### Calculated minimum optical phonon frequency and density for crystals that contain niobium

Collected here are 10 crystals that contain niobium together with their minimum optical phonon frequency and density, as calculated in UPET with PET-OMat-S.

| crystal | structure | min. optical phonon at Γ (cm⁻¹) | density (g/cm³) |
|---|---|---|---|
| KNbO3 | cubic perovskite | -215.32 | 4.5 |
| YNbO4 | I4_1md | -89.27 | 5.0 |
| TiNb2Si6 | C222 | 134.26 | 5.1 |
| NbAsI | Cm | 40.60 | 6.0 |
| NbV4C5 | I4/mmm | 139.31 | 6.2 |
| Sc2NbVGa4Sb4 | C222 | -41.15 | 6.9 |
| Nb4Se3S | P-6m2 | 92.58 | 7.6 |
| NbVIr2O8 | Pm | -84.49 | 8.0 |
| Nb4Pt3P8 | P-4m2 | -131.53 | 8.5 |
| Ta2Nb2WC5 | Imm2 | 52.40 | 11.8 |

The highest minimum optical phonon frequency belongs to NbV4C5 (139.31 cm⁻¹) and the lowest to KNbO3 (-215.32 cm⁻¹). The density does not follow the minimum optical phonon frequency in any clear way here. A mean minimum optical phonon frequency of -129.69 cm⁻¹ belongs to the 3 crystals that contain oxygen, and one of 40.92 cm⁻¹ to all the others. A negative frequency in this table does not describe a real vibration. It marks an imaginary frequency, which shows that the structure is not stable in this form.